### Computed density, lattice parameter c and mean nearest-neighbour distance of crystals of space group I-4m2 that contain boron

For 6 crystals of space group I-4m2 that contain boron I computed density, lattice parameter c and mean nearest-neighbour distance at the LDA level in SIESTA. The table gives the values.

| crystal | density (g/cm³) | c (Å) | mean nearest-neighbour distance (Å) |
|---|---|---|---|
| CoPdB2 | 8.90 | 15.0951 | 1.97 |
| CoPtB2 | 12.70 | 14.8282 | 1.98 |
| MnCoB2 | 7.35 | 14.5961 | 1.94 |
| FeCoB2 | 7.48 | 14.4817 | 1.93 |
| CoNiB2 | 7.61 | 14.2316 | 1.91 |
| AlB2PN2 | 3.26 | 12.5842 | 1.75 |

As a rule, the mean nearest-neighbour distance is larger where the lattice parameter c is larger, though not in every case. CoPdB2 and CoPtB2 are an exception. CoPdB2 has the larger lattice parameter c (15.0951 Å against 14.8282 Å). Yet its mean nearest-neighbour distance is smaller, at 1.97 Å against 1.98 Å. The series CoNiB2 14.2316 Å, CoPdB2 15.0951 Å, CoPtB2 14.8282 Å shows no steady trend of the lattice parameter c down the group.